Calculations with SevenNet-l3i5 in SevenNet 0.13.0 gave the shear modulus and elastic constant C44 of 10 crystals that contain nitrogen. The table shows the results. The mean atomic mass is set by the formula of each crystal. The calculations do not affect it.

```
crystal,mean atomic mass (u),shear modulus (GPa),C44 (GPa)
Hf5CN4 (R-3m),96.0,126.49,143.1
HfTi2CN2 (I4mm),52.4,149.10,136.2
Ta2VN3 (R32),75.8,126.71,115.4
TiWCN (R3m),64.4,87.58,89.5
TaNbVN3 (P3m1),61.1,111.31,87.7
Y2ScInN4 (R3m),49.2,88.88,80.1
YGaIn2N4 (I-4),55.5,44.11,61.3
Nb4VN5 (I4/m),49.3,79.15,46.5
AlGa4As4N (I-4m2),62.0,27.39,37.2
Cr2FeRuN (P4/mmm),55.0,34.45,18.7
```

In most cases, a higher shear modulus comes with a higher elastic constant C44. An exception is HfTi2CN2. Its shear modulus of 149.10 GPa is higher than the 126.49 GPa of Hf5CN4. Its elastic constant C44 of 136.2 GPa is lower than the 143.1 GPa of Hf5CN4. The 3 crystals that contain carbon have a mean shear modulus of 121.06 GPa. The others have a mean of 73.14 GPa. Whether every crystal here can be made is not shown by these calculations. Some have only been described on paper.